Computed Grüneisen parameter and lattice parameter a of crystals of space group P3m1 that contain nitrogen

Listed are 7 crystals of space group P3m1 that contain nitrogen with their Grüneisen parameter and lattice parameter a, as calculated in UPET 0.3.1 with PET-OMAD-S.

| crystal | Grüneisen parameter at 300 K | a (Å) |
|---|---|---|
| Sc2InN3 | 0.68 | 3.46 |
| Al2PN | 0.78 | 3.45 |
| YAlN2 | 1.14 | 3.44 |
| InBPN | 0.75 | 3.35 |
| YScInN3 | 1.89 | 3.32 |
| GaBPN | 0.82 | 3.18 |
| AlBPN | 0.73 | 3.16 |

Of the crystals listed, YScInN3 had the largest Grüneisen parameter, 1.89, and Sc2InN3 the smallest Grüneisen parameter, 0.68. Across these crystals, the Grüneisen parameter showed no clear dependence on the lattice parameter a. Some of the crystals considered exist only on paper, and calculations of this kind do not show which of them can be made.